Listed below are 7 point defects in crystals that contain carbon together with their substitution energy, change in volume per atom and distance to the site's neighbours. These values were obtained from calculations with PET-OMAD-S+D3(BJ) performed in UPET.

```
crystal   crystal structure                                                              defect  substitution energy (eV)  change in volume (%)  mean distance to neighbours (Å)
Si5SnC6                  R3                                           B-doped, cell of 24 atoms                       1.3                  1.75                           1.9945
GeSiC2                P-6m2                                          As-doped, cell of 36 atoms                       1.2                  1.97                           2.2398
SiC                  Cmc2_1  P-doped, +2% biaxial strain in the (11-20) plane, cell of 32 atoms                       1.2                  1.55                           2.1365
GeC                    P3m1                                           B-doped, cell of 30 atoms                       0.9                 -2.95                           1.7319
Si7Ge6C                  R3                                          Al-doped, cell of 28 atoms                       0.5                  0.63                           2.4072
Si7Ge2C3                 Cm                                          As-doped, cell of 36 atoms                       0.1                  0.16                           2.3474
Ti4GeC3               P-43m                                          As-doped, cell of 32 atoms                      -1.8                 -0.06                           2.3805
```

Crystals with a larger change in volume per atom generally also had a higher substitution energy. An exception to this tendency was As-doped Si7Ge2C3: its change in volume per atom was larger than that of B-doped GeC (0.16 % against -2.95 %), yet its substitution energy was lower (0.1 eV against 0.9 eV). The change in volume per atom was largest for As-doped GeSiC2, at 1.97 %, and smallest for B-doped GeC, at -2.95 %. The defects were treated as neutral, and their energies referred to atoms exchanged with the pure elements.